This page gathers maximum shift of a host atom, gap between filled and empty levels and defect formation energy for 16 point defects in crystals that contain cadmium. None of these numbers are measured. They come from PBE calculations run in VASP.

| crystal | crystal structure | defect | max. shift of a host atom (Å) | gap between filled and empty levels (eV) | defect formation energy (eV) |
|---|---|---|---|---|---|
| MgCd4Se5 | R3m | Se vacancy (site 1 of 5), cell of 29 atoms | 0.71 | 0.97 | 2.86 |
| Zn4CdS5 | R3m | S vacancy (site 1 of 5), cell of 29 atoms | 0.51 | 1.89 | 1.75 |
| ZnCdTe2 | P3m1 | Te interstitial, cell of 37 atoms | 1.54 | 0.46 | 1.56 |
| CdHgAsI | R3m | I-on-Hg antisite, cell of 28 atoms | 0.53 | 0.00 | -0.24 |
| Cd3TeSeS | P3m1 | Se interstitial, cell of 25 atoms | 1.28 | 0.24 | 1.30 |
| CdSnF6 | R-3 | Sn interstitial, cell of 33 atoms | 0.96 | 1.83 | 0.42 |
| HgCdTe2 | R3m | Hg-on-Te antisite (next to 3 Cd and 1 Hg), cell of 28 atoms | 1.33 | 0.17 | 1.77 |
| ZrHfCd2O6 | R3 | Zr-on-Cd antisite (site 2 of 2), cell of 30 atoms | 0.59 | 0.02 | -3.32 |
| BaCd2SeC | P3m1 | O interstitial, −1% biaxial strain in the (0001) plane, cell of 31 atoms | 0.56 | 0.00 | -2.81 |
| Cd3SeS2 | P3m1 | S-on-Se antisite, cell of 24 atoms | 0.10 | 0.74 | -0.06 |
| Zn5CdSe2S4 | P3m1 | Se-on-Zn antisite (site 5 of 5), cell of 36 atoms | 0.22 | 0.89 | 3.43 |
| Cd2HgSeS2 | P3m1 | H interstitial, cell of 25 atoms | 0.68 | 0.00 | 0.82 |
| GaInCdO4 | Imma | Cd vacancy, cell of 27 atoms | 0.16 | 0.00 | 5.16 |
| MgCd3S4 | Amm2 | S vacancy (next to 4 Cd), cell of 31 atoms | 0.50 | 1.43 | 2.53 |
| Zn5CdSeS5 | P3m1 | S vacancy (site 1 of 5), cell of 35 atoms | 0.74 | 1.39 | 3.49 |
| MgCdS2 | P3m1 | Mg-on-Cd antisite, cell of 36 atoms | 0.10 | 2.04 | -1.61 |

Knowing the gap between filled and empty levels of one of these crystals tells you little about its maximum shift of a host atom.

The defect energies are for neutral defects, with atoms exchanged with the pure elements.